This entry collects ionisation energy, band gap and electron affinity of 9 films that contain zinc, each obtained with PBE0@PBE in GPAW 26.7.0. All crystal structures are those relaxed with PBEsol before the present runs.

| crystal | crystal structure | film | ionisation energy (eV) | band gap (eV) | electron affinity (eV) |
|---|---|---|---|---|---|
| K4ZnAs2(11-20) | R-3m | 8.5 Å | 3.6 | 1.480 | 2.158 |
| Zn3Hg2S5(11-20) | – | 8 Å, S at the surface | 6.9 | 3.145 | 3.765 |
| MgZnTe2(11-20) | R3m | 6.6 Å | 6.3 | 3.270 | 3.040 |
| MgZn4S5(100) | I-4 | 4.3 Å | 7.5 | 3.994 | 3.553 |
| MgZn2Te2Se(100) | Imm2 | 4.3 Å | 6.5 | 4.022 | 2.498 |
| MgZnSe2(11-20) | P3m1 | 6.1 Å | 7.0 | 4.198 | 2.818 |
| ZnCdSeS(11-20) | P3m1 | 4.0 Å | 7.2 | 4.268 | 2.928 |
| Mg2Zn2SeS3(11-20) | P3m1 | 9.8 Å | 7.0 | 4.301 | 2.735 |
| CdZnS2(11-20) | P3m1 | 3.9 Å | 7.4 | 4.487 | 2.917 |

The ionisation energies span 3.6 eV (K4ZnAs2(11-20)) to 7.5 eV (MgZn4S5(100)). A higher ionisation energy generally goes with a larger band gap across these crystals. The tendency does not hold for MgZn4S5(100) and Mg2Zn2SeS3(11-20). With a higher ionisation energy (7.5 eV against 7.0 eV), MgZn4S5(100) still has a smaller band gap (3.994 eV against 4.301 eV). For the 5 crystals that contain sulfur, the mean ionisation energy comes to 7.2 eV, while the other crystals give 5.8 eV.